For 7 crystals that contain strontium, the density, volume per atom and formation energy were calculated with PBEsol in VASP 6.6.1, and the results are collected below. The mean atomic mass in the table is not a result of the calculations but follows directly from the formula.

\begin{tabular}{lrrrrr}
\hline
crystal & structure & density (g/cm³) & volume per atom (Å³) & mean atomic mass (u) & formation energy (eV/atom) \\
\hline
Sr2Au3PdGe4 & Ibam & 9.394 & 20.6 & 116 & -0.579 \\
BaSrAl2Pt2 & Pmm2 & 7.259 & 25.5 & 112 & -0.702 \\
Sr3Ga2Se6 & I4/mmm & 4.917 & 26.9 & 80 & -1.233 \\
Sr2Cu3I2O4 & I4/mmm & 5.234 & 19.7 & 62 & -1.401 \\
SrRu2PbO6 & Amm2 & 8.193 & 12.0 & 59 & -1.471 \\
Sr2CuS3 & Immm & 4.057 & 22.8 & 56 & -1.471 \\
Sr2ZrGeO6 & Amm2 & 5.655 & 12.8 & 44 & -2.855 \\
\hline
\end{tabular}

The formation energy and the mean atomic mass largely go together: a higher formation energy usually comes with a higher mean atomic mass. If we separate the 3 crystals that contain oxygen from the rest, their mean formation energy is -1.909 eV/atom, compared with -0.996 eV/atom for the rest.